# A table of distance to the site's neighbours and change in volume per atom for indium-doped crystals

For 20 indium-doped crystals, we calculated the distance to the site's neighbours and change in volume per atom using PBEsol as implemented in GPAW 26.7.0, and the results are collected here.

\begin{tabular}{lrrrr}
\hline
crystal & crystal structure & defect & mean distance to neighbours (Å) & change in volume (\%) \\
\hline
Si5Ge7 & Cm & In-doped, cell of 36 atoms & 2.528 & 1.194 \\
CdPbSeS & R3m & In-doped, cell of 28 atoms & 2.894 & -1.085 \\
Ga8SbAs7 & R3m & In-doped, cell of 48 atoms & 2.605 & 0.852 \\
ZrHfO4 & P2\_1/m & In-doped, cell of 24 atoms & 2.217 & 1.246 \\
ZnCdTe2 & R3m & In-doped, cell of 28 atoms & 2.908 & 2.718 \\
Si5C3 & P-43m & In-doped, cell of 32 atoms & 2.379 & 1.438 \\
SiGe4Sn3 & P3m1 & In-doped, cell of 32 atoms & 2.624 & 1.460 \\
Si & P6\_3/mmc & In-doped, cell of 36 atoms & 2.526 & 1.399 \\
ZnCd2Te2S & P3m1 & In-doped, cell of 24 atoms & 2.830 & 3.121 \\
MgAl2 & I4\_1/amd & In-doped, +1.5\% biaxial strain in the (001) plane, cell of 24 atoms & 2.826 & 1.430 \\
Cu2HgGeS4 & I-42m & In-doped, cell of 32 atoms & 2.522 & 0.779 \\
AlGa2As3 & Imm2 & In-doped, cell of 30 atoms & 2.600 & 1.312 \\
Si5GeSnC5 & Cm & In-doped, cell of 36 atoms & 2.162 & 2.143 \\
SrAl2Si2 & P-3m1 & In-doped, cell of 30 atoms & 2.703 & 1.850 \\
ZnCu2O4 & I4\_1/amd & In-doped, cell of 28 atoms & 2.065 & 2.391 \\
Ge3N4 & Fd-3m & In-doped, cell of 28 atoms & 2.065 & 3.243 \\
SiGe7 & P3m1 & In-doped, cell of 72 atoms & 2.541 & 0.516 \\
Si6GeSn & P-42m & In-doped, cell of 32 atoms & 2.513 & -0.091 \\
MgSnO3 & R-3 & In-doped, cell of 40 atoms & 2.191 & 2.396 \\
Zn3CdTe2Se2 & Pm & In-doped, cell of 32 atoms & 2.803 & 2.310 \\
\hline
\end{tabular}

No clear trend links the change in volume per atom to the distance to the site's neighbours within this table. The 3 crystals that contain oxygen have a mean distance to the site's neighbours of 2.158 Å, compared with 2.590 Å for the rest.